# Crystals that contain cobalt, calculated maximum atomic spin moments

The maximum atomic spin moments below were calculated for 10 crystals that contain cobalt with LDA, using SIESTA. Structural relaxation used a different method, PBE. The column of mean atomic mass follows directly from each formula.

| crystal | mean atomic mass (u) | max. spin moment of an atom (μB) |
|---|---|---|
| MnCo2RuSn2 (P-3m1) | 85 | 3.3 |
| FeCo2Ni (C2/m) | 58 | 2.6 |
| TiCo6Si3Ge3 (P3m1) | 54 | 0.0 |
| Ti2TaCo8W (P3m1) | 78 | 0.4 |
| CoRuSi2 (P2_1) | 54 | 0.0 |
| FeCo2MoP2 (P-62m) | 55 | 1.9 |
| Co2Au (I4/mmm) | 105 | 1.7 |
| MnFe4Co6Ni5 (Fmmm) | 58 | 2.6 |
| MgCd2CoO4 (P3m1) | 47 | 2.6 |
| Co2Pt3Rh (P4/mmm) | 134 | 1.8 |

Mean atomic mass and maximum atomic spin moment are not clearly related in these data. With almost equal mean atomic masses, 54 u and 55 u, TiCo6Si3Ge3 and FeCo2MoP2 still differ clearly in maximum atomic spin moment: 0.0 μB against 1.9 μB. These calculations do not show whether all of these crystals can be made. Some exist only on paper.